# Crystals of two elements compared by electron–phonon coupling constant, elastic constant C11 and Young's modulus

The table lists 15 crystals of two elements with their electron–phonon coupling constant, elastic constant C11 and Young's modulus. We calculate all values with PBEsol in the unnamed code.

| crystal | structure | electron–phonon coupling λ | C11 (GPa) | Young's modulus (GPa) |
|---|---|---|---|---|
| Li5Zr2 | R-3m | 0.70 | 49.9 | 34 |
| LaH2 | fluorite | 0.20 | 91.7 | 84 |
| PdTe2 | CdI2 type | 0.53 | 125.5 | 77 |
| ZrAu2 | I4/mmm | 0.27 | 179.7 | 102 |
| YAl2 | cubic Laves | 0.40 | 182.2 | 152 |
| Cu5Ag | P4/mmm | 0.14 | 233.5 | 134 |
| AuPd | P4/mmm | 0.12 | 257.1 | 135 |
| YPt3 | Cu3Au type | 0.27 | 282.6 | 228 |
| Nb4Cu3 | P6/mmm | 0.70 | 284.2 | 198 |
| IrO2 | rutile | 0.16 | 334.4 | 282 |
| AgRh3 | P4/mmm | 0.25 | 418.6 | 280 |
| TaW2 | I4/mmm | 0.15 | 479.6 | 335 |
| TaW7 | Pm-3 | 0.31 | 593.3 | 329 |
| TaW7 | P-4m2 | 0.23 | 603.0 | 345 |
| IrRu | P4/mmm | 0.49 | 739.9 | 606 |

The electron–phonon coupling constant neither rises nor falls in any clear way with the Young's modulus here.